### Table of mean nearest-neighbour distance, net spin moment per atom and density for crystals that contain rhenium

Using the unnamed code, I obtained the mean nearest-neighbour distance, net spin moment per atom and density of 8 crystals that contain rhenium at the HSE06 level. These calculated values are listed in the table. I obtained the mean atomic mass from the chemical formula alone, not from the calculations.

```
crystal              mean nearest-neighbour distance (Å)  net moment per atom (μB)  density (g/cm³)  mean atomic mass (u)
BaReF6 (R-3m)                                       2.06                       0.4              6.0                  54.7
Mn2CdReGe2 (Cccm)                                   2.61                       1.2              8.3                  92.3
CaReF6 (R-3m)                                       2.03                       0.4              5.5                  42.5
MnCd2Re5Ge4 (Cmmm)                                  2.61                       0.3             11.6                 125.1
RePbF6 (R-3m)                                       2.05                       0.4              7.4                  63.4
SrReTeO6 (P312)                                     2.02                       0.1              6.2                  55.3
Mn3Cd2Re3Ge4 (Cmmm)                                 2.60                       0.9              9.5                 103.2
SrReF6 (R-3m)                                       2.04                       0.4              5.8                  48.5
```

In this set, the density is highest for MnCd2Re5Ge4 and lowest for CaReF6, at 11.6 g/cm³ and 5.5 g/cm³ respectively. Every crystal holds the same rank in density as in mean atomic mass.

Whether all of these crystals can be prepared is not addressed by calculations of this type, and several of them have so far been proposed only on paper.